### Calculated substitution energy and distance to the site's neighbours of antimony-doped crystals

This table covers 11 antimony-doped crystals. For each one it gives the substitution energy and distance to the site's neighbours. We calculated these with PBE+D3(BJ), using VASP.

```json
[
  {"crystal": "NbMoS4", "crystal structure": "P-6m2", "defect": "Sb-doped, cell of 24 atoms", "substitution energy (eV)": 4.5, "mean distance to neighbours (Å)": 2.566},
  {"crystal": "WMo3TeS7", "crystal structure": "P3m1", "defect": "Sb-doped, cell of 36 atoms", "substitution energy (eV)": 4.2, "mean distance to neighbours (Å)": 2.821},
  {"crystal": "GaIn3Se3S", "crystal structure": "P3m1", "defect": "Sb-doped, cell of 32 atoms", "substitution energy (eV)": 1.6, "mean distance to neighbours (Å)": 2.829},
  {"crystal": "TaMoSe2S2", "crystal structure": "R3m", "defect": "Sb-doped, cell of 24 atoms", "substitution energy (eV)": 1.6, "mean distance to neighbours (Å)": 2.756},
  {"crystal": "Sn5Se9S", "crystal structure": "P3m1", "defect": "Sb-doped, cell of 45 atoms", "substitution energy (eV)": 1.5, "mean distance to neighbours (Å)": 2.953},
  {"crystal": "TiMoTe2Se2", "crystal structure": "P-6m2", "defect": "Sb-doped, −0.8% biaxial strain in the (0001) plane, cell of 24 atoms", "substitution energy (eV)": 1.5, "mean distance to neighbours (Å)": 2.739},
  {"crystal": "ScVTe2Se2", "crystal structure": "P-6m2", "defect": "Sb-doped, cell of 24 atoms", "substitution energy (eV)": 1.4, "mean distance to neighbours (Å)": 2.733},
  {"crystal": "Ga2TeSe", "crystal structure": "P-6m2", "defect": "Sb-doped, cell of 32 atoms", "substitution energy (eV)": 1.2, "mean distance to neighbours (Å)": 2.620},
  {"crystal": "Sn4SeS7", "crystal structure": "Pm", "defect": "Sb-doped, cell of 24 atoms", "substitution energy (eV)": 1.0, "mean distance to neighbours (Å)": 2.657},
  {"crystal": "TeSe", "crystal structure": "P3_221", "defect": "Sb-doped, +1.6% biaxial strain in the (0001) plane, cell of 24 atoms", "substitution energy (eV)": 0.2, "mean distance to neighbours (Å)": 2.914},
  {"crystal": "Pt3Se4S2", "crystal structure": "C2/m", "defect": "Sb-doped, cell of 27 atoms", "substitution energy (eV)": 0.1, "mean distance to neighbours (Å)": 2.630}
]
```

Of all the crystals, Sb-doped NbMoS4 has the highest substitution energy (4.5 eV). Sb-doped Pt3Se4S2 has the lowest substitution energy (0.1 eV). For these crystals, the substitution energy does not follow the distance to the site's neighbours in any clear way. 4 crystals in the table contain molybdenum. Their mean substitution energy is 3.0 eV. The other crystals have a mean substitution energy of 1.0 eV.

We only look at neutral defects. Their energies refer to exchange of atoms with the pure elements.